# Films with (110) faces: minimum direct gap, ionisation energy and electron affinity

Listed are 9 films with (110) faces. For each, minimum direct gap, ionisation energy and electron affinity were calculated with PBE+D3(BJ), using VASP. Structure relaxation was carried out with PBE prior to the calculations reported here.

```
crystal      crystal structure    film  minimum direct gap (eV)  ionisation energy (eV)  electron affinity (eV)
LiBiI4(110)               Imma  12.5 Å                     1.95                   6.230                    4.29
HgSe(110)          zinc blende   6.6 Å                     0.66                   5.343                    4.68
CdTe(110)          zinc blende   7.0 Å                     1.48                   5.282                    3.81
AlN(110)           zinc blende   4.7 Å                     2.10                   5.165                    3.60
NaAgO(110)        half-Heusler   4.0 Å                     1.51                   4.794                    4.08
GaSb(110)          zinc blende  11.0 Å                     0.63                   4.502                    4.07
Li3As(110)               Fm-3m  15.2 Å                     1.13                   3.956                    2.83
LaSO(110)                 Cmce  10.9 Å                     1.94                   3.701                    1.89
CaO(110)             rock salt  13.7 Å                     2.22                   3.646                    1.42
```

Crystals with a higher ionisation energy tend to have a larger electron affinity. The tendency does not hold for CdTe(110) compared with NaAgO(110). Although CdTe(110) has the higher ionisation energy (5.282 eV, against 4.794 eV for NaAgO(110)), its electron affinity of 3.81 eV is smaller than the 4.08 eV of NaAgO(110). Crystals that contain oxygen (3 entries) have a mean electron affinity of 2.46 eV, the others one of 3.88 eV.